# Calculated values of Fermi velocity and formation energy: crystals that contain rhenium

Listed here are 9 crystals that contain rhenium together with their Fermi velocity and formation energy, as calculated in the unnamed plane-wave code at the r2SCAN level. Mean atomic masses are taken from the chemical formula rather than from the calculations.

```
crystal   structure  mean Fermi velocity (×10⁵ m/s)  formation energy (eV/atom)  mean atomic mass (u)
ReO3      ReO3 type                             8.9                      -1.757                 58.55
InAgPdRe      F-43m                             6.7                       0.472                128.83
NbRe           Cmme                             5.3                      -0.042                139.56
Re3N          P-6m2                             6.1                      -0.103                143.16
AgRe      CsCl type                             5.1                       1.306                147.04
NbRe2        I4/mmm                             6.5                      -0.081                155.11
TaRe           Cmmm                             7.2                      -0.251                183.58
TaRe2     CdI2 type                             6.4                      -0.103                184.46
Pt3Re        I4/mmm                             5.5                      -0.045                192.86
```

The formation energy is highest for AgRe, at 1.306 eV/atom, and lowest for ReO3, at -1.757 eV/atom. There is a broad tendency for the formation energy to fall as the Fermi velocity rises, with some exceptions. Compare InAgPdRe and Re3N: the Fermi velocity is higher for InAgPdRe (6.7 ×10⁵ m/s as opposed to 6.1 ×10⁵ m/s), yet the formation energy of InAgPdRe is higher, at 0.472 eV/atom against -0.103 eV/atom.